**The surface energy and mean nearest-neighbour distance of films with (0001) faces**

For this report I calculated the surface energy and mean nearest-neighbour distance of 12 films with (0001) faces with PBEsol, using GPAW, and the results are collected in the table.

| crystal | crystal structure | film | surface energy (J/m²) | mean nearest-neighbour distance (Å) |
|---|---|---|---|---|
| CrSn2(0001) | P6_222 | 9.9 Å | 0.595 | 2.782 |
| VSi2(0001) | P6_422 | 8.4 Å | 2.387 | 2.469 |
| Co(0001) | P6_3/mmc | 6.0 Å | 2.555 | 2.421 |
| SiO2(0001) | P3_221 | 5.5 Å | 2.342 | 1.586 |
| GaRu3(0001) | P6_3/mmc | 10.8 Å | 1.915 | 2.602 |
| Ti(0001) | hcp | 16.2 Å | 2.162 | 2.769 |
| Au(0001) | P6_3/mmc | 11.9 Å | 0.974 | 2.888 |
| Ag(0001) | P6_3/mmc | 16.5 Å | 0.992 | 2.852 |
| SnO2(0001) | P3_121 | 6.3 Å | 0.853 | 1.974 |
| TiZnO3(0001) | R-3 | 4.6 Å | 0.686 | 1.880 |
| Ga(0001) | R-3m | 12.3 Å | 0.777 | 2.631 |
| Zr(0001) | P6/mmm | 14.5 Å | 2.208 | 2.946 |

At the top of the range for mean nearest-neighbour distance is Zr(0001) with 2.946 Å, and at the bottom is SiO2(0001) with 1.586 Å. I also checked whether the mean nearest-neighbour distance depends on the surface energy, but the values in the table show no clear link. Although the surface energy of VSi2(0001) (2.387 J/m²) hardly differs from that of SiO2(0001) (2.342 J/m²), the mean nearest-neighbour distance is 2.469 Å in one case and 1.586 Å in the other.